# Table of density of states near the Fermi level, Fermi velocity and lattice parameter a for crystals with the fluorite structure

The table below holds the density of states near the Fermi level, Fermi velocity and lattice parameter a for 11 crystals with the fluorite structure. All values are computed with rSCAN in GPAW.

| crystal | DOS within 0.2 eV of the Fermi level (states/eV per atom) | mean Fermi velocity (×10⁵ m/s) | a (Å) |
|---|---|---|---|
| NiSi2 | 0.272 | 6.7 | 5.3902 |
| IrSi2 | 0.299 | 8.8 | 5.6839 |
| LaH2 | 0.303 | 5.4 | 5.6625 |
| PtSn2 | 0.321 | 9.4 | 6.4860 |
| PdSn2 | 0.367 | 10.2 | 6.4826 |
| RhSn2 | 0.367 | 8.8 | 6.3546 |
| HfH2 | 0.392 | 2.9 | 4.7032 |
| IrSn2 | 0.396 | 8.2 | 6.3620 |
| ZrH2 | 0.444 | 2.7 | 4.7864 |
| AuSn2 | 0.513 | 10.1 | 6.7368 |
| RuSi2 | 0.701 | 6.1 | 5.6442 |

Crystals with a higher Fermi velocity mostly have a larger lattice parameter a as well. NiSi2 has a higher Fermi velocity than LaH2 (6.7 ×10⁵ m/s against 5.4 ×10⁵ m/s), yet its lattice parameter a is smaller (5.3902 Å against 5.6625 Å).

I find the largest lattice parameter a for AuSn2 (6.7368 Å) and the smallest lattice parameter a for HfH2 (4.7032 Å). For the 5 crystals that contain tin, the lattice parameter a averages 6.4844 Å, against 5.3117 Å for the remaining ones.